Results for films with (11-20) faces: mean nearest-neighbour distance and surface energy

This table gives calculated values of the mean nearest-neighbour distance and surface energy for 8 films with (11-20) faces. The calculations used PBEsol and were carried out in GPAW 26.7.0.

| crystal | crystal structure | film | mean nearest-neighbour distance (Å) | surface energy (J/m²) |
|---|---|---|---|---|
| ZnCdTe2(11-20) | P3m1 | 8.8 Å | 2.63 | 0.237 |
| BiSb(11-20) | R3m | 8.9 Å | 2.98 | 0.380 |
| Li4PCl(11-20) | R-3m | 10.5 Å | 2.40 | 0.422 |
| Al2AsP(11-20) | P3m1 | 7.9 Å | 2.36 | 0.789 |
| SiGePbC(11-20) | P3m1 | 7.6 Å | 2.07 | 0.805 |
| Cd2NF(11-20) | R-3m | 6.9 Å | 2.25 | 0.977 |
| ZnGeN2(11-20) | R3m | 4.8 Å | 1.84 | 1.497 |
| YB2(11-20) | P6/mmm | 6.5 Å | 2.00 | 2.330 |

The mean nearest-neighbour distance and the surface energy vary largely in opposite directions: a larger mean nearest-neighbour distance usually coincides with a lower surface energy. BiSb(11-20) and ZnCdTe2(11-20) do not follow the tendency. The mean nearest-neighbour distance is 2.98 Å for BiSb(11-20) and 2.63 Å for ZnCdTe2(11-20), so larger for BiSb(11-20), while the surface energy of BiSb(11-20) (0.380 J/m²) is higher than that of ZnCdTe2(11-20) (0.237 J/m²). The largest mean nearest-neighbour distance in the table belongs to BiSb(11-20), with 2.98 Å. The smallest mean nearest-neighbour distance is that of ZnGeN2(11-20), with 1.84 Å.